Included here are 6 crystals of space group Fm-3m that contain fluorine, each with its minimum direct gap and effective electron mass. The calculations were carried out in CP2K at the PBE level.

```
crystal   minimum direct gap (eV)  electron mass (mₑ)
Tl3IrF6                       1.2               0.483
Tl3BiF6                       2.6               0.799
BiF3                          3.8               0.549
YF3                           6.1               0.904
RbKCa2F6                      6.3               0.596
LaF3                          6.4               0.921
```

Crystals with a larger effective electron mass generally also have a larger minimum direct gap, although the pattern is not without exceptions. The trend does not hold for Tl3BiF6 and BiF3. Although Tl3BiF6 has the larger effective electron mass of the two (0.799 mₑ versus 0.549 mₑ), its minimum direct gap of 2.6 eV is smaller than that of BiF3 (3.8 eV). At 6.4 eV, the minimum direct gap of LaF3 is the largest in the table, whereas that of Tl3IrF6, at 1.2 eV, is the smallest.